The following table gives the ionisation energy and band gap of 7 films that contain boron. Every value in it was calculated with PBE in GPAW.

```
crystal          crystal structure    film  ionisation energy (eV)  band gap (eV)
BN(110)                zinc blende  10.3 Å                    6.63          2.477
GaB2As3(100)                  Imm2   3.6 Å                    5.26          1.388
InB2Sb3(100)                  Imm2   3.9 Å                    4.62          1.040
AlB2AsP2(11-20)               P3m1   8.7 Å                    5.13          0.519
B2AsN(010)                      Cm   7.0 Å                    4.67          0.499
B2SbAs(11-20)                  R3m   7.2 Å                    4.84          0.444
B6As2PN3(10-10)               P31m   8.9 Å                    4.49          0.352
```

If I compare two crystals from the table, the one with the larger band gap more often than not has the higher ionisation energy. Not every pair fits. For InB2Sb3(100) and B2SbAs(11-20) the band gap is 1.040 eV and 0.444 eV, the ionisation energy 4.62 eV and 4.84 eV, so InB2Sb3(100) has the lower ionisation energy in spite of its larger band gap. At one end of the range in ionisation energy stands BN(110) with 6.63 eV, at the other B6As2PN3(10-10) with 4.49 eV.